**Computed surface energy, electron affinity and ionisation energy for films with (11-20) faces**

For this sheet I ran PBE calculations in CP2K on 13 films with (11-20) faces. The table gives the resulting surface energy, electron affinity and ionisation energy.

```
crystal             crystal structure    film  surface energy (J/m²)  electron affinity (eV)  ionisation energy (eV)
Cs2PdC2(11-20)                  P-3m1  11.5 Å                   0.23                     1.1                   2.158
NaCoO2(11-20)                    R-3m   5.9 Å                   1.51                     3.2                   3.236
Li4PCl(11-20)                    R-3m   4.2 Å                   0.38                     2.1                   3.746
Y2Te2O(11-20)                   P-6m2   6.0 Å                   0.45                     3.5                   4.234
TiSiC2(11-20)                    P3m1   8.1 Å                   1.86                     3.3                   4.298
GaInBiAs(11-20)                   R3m   8.9 Å                   0.34                     3.8                   4.365
InN(11-20)                   wurtzite   5.4 Å                   1.31                     4.8                   5.238
ZnSiN2(11-20)                    P3m1   9.2 Å                   0.88                     4.1                   5.243
GaInTe2(11-20)                   R-3m   4.3 Å                   0.12                     4.7                   5.264
ZnCd3Te2Se2(11-20)               P3m1   8.9 Å                   0.10                     3.9                   5.496
Ga5AsP4(11-20)                    R3m   3.9 Å                   0.54                     3.6                   5.509
Hf2SN2(11-20)                P6_3/mmc   3.6 Å                   1.48                     4.5                   5.854
Li2NbBiO6(11-20)                  R-3  10.5 Å                   0.92                     6.4                   7.280
```

The ionisation energy ranges from 2.158 eV for Cs2PdC2(11-20) up to 7.280 eV for Li2NbBiO6(11-20). In most cases, the crystal with the higher ionisation energy also has the larger electron affinity. I note an exception in Ga5AsP4(11-20) and InN(11-20): Ga5AsP4(11-20) has the higher ionisation energy (5.509 eV, against 5.238 eV for InN(11-20)), while its electron affinity of 3.6 eV is smaller than the 4.8 eV of InN(11-20).